**The density of states near the Fermi level and net spin moment per atom of crystals of four elements**

I ran LDA calculations in GPAW for 10 crystals of four elements, and the table collects the resulting density of states near the Fermi level and net spin moment per atom. The structures themselves come from an earlier relaxation with r2SCAN. Unlike the other values, the mean atomic mass comes straight from the chemical formula.

```
crystal             mean atomic mass (u)  DOS within 0.2 eV of the Fermi level (states/eV per atom)  net moment per atom (μB)
Nb2VCN2 (I4mm)                        46                                                       0.75                     0.000
KLaRu2O6 (I-42m)                      48                                                       0.73                     0.262
K2TaRuO6 (Fm-3m)                      46                                                       0.55                     0.000
Sr2ZrRuO6 (P4/mmm)                    46                                                       0.50                     0.000
K2HfRuO6 (Fm-3m)                      45                                                       0.50                     0.000
Al4CoPtIr2 (Cmmm)                     93                                                       0.47                     0.066
ZrRuPb2O6 (P4/mmm)                    70                                                       0.41                     0.130
Sr2ZrRuO6 (I4/m)                      46                                                       0.31                     0.194
Ba2NbFeO6 (P4/mmm)                    52                                                       0.27                     0.389
Ba2TaFeO6 (P4/mmm)                    61                                                       0.25                     0.393
```

I see a general tendency for the net spin moment per atom to be smaller when the density of states near the Fermi level is higher. It is a tendency, not a law. The rule does not hold for KLaRu2O6 compared with Al4CoPtIr2. Its density of states near the Fermi level is higher (0.73 states/eV per atom versus 0.47 states/eV per atom), but its net spin moment per atom is larger (0.262 μB versus 0.066 μB).